The following table reports calculated density, density of states near the Fermi level, volume per atom and band gap for 8 crystals that contain magnesium. The calculations were made with r2SCAN+D4, and VASP 6.6.1 was used throughout.

```
crystal,structure,density (g/cm³),DOS within 0.2 eV of the Fermi level (states/eV per atom),volume per atom (Å³),band gap (eV)
MgAg,R-3m,6.007,0.3,18.27,0.000
MgAg,CsCl type,6.177,0.3,17.76,0.000
LiMg2Ag,Heusler,3.765,0.3,18.02,0.000
MgAgSb,P4/nmm,6.367,0.3,22.08,0.000
Mg2Cd2TeS3,Pmmm,4.902,0.1,21.05,0.000
MgAg2,Cmcm,7.625,0.3,17.42,0.000
MgAu,CsCl type,10.659,0.3,17.23,0.000
SrMg,CsCl type,2.537,0.9,36.63,0.000
```

At the upper end of the range in density stands MgAu, with 10.659 g/cm³. At the lower end stands SrMg, with 2.537 g/cm³. In general, a higher density is accompanied by a smaller volume per atom, though the relation is not strict. Compare MgAgSb and LiMg2Ag: the density is higher for MgAgSb (6.367 g/cm³ against 3.765 g/cm³), whereas the volume per atom of MgAgSb is larger (22.08 Å³ against 18.02 Å³). This does not follow the tendency. The mean atomic mass of MgAgSb is 84.6 u, while that of LiMg2Ag is 40.9 u. This difference accounts for the higher density of MgAgSb, even though its volume per atom is larger.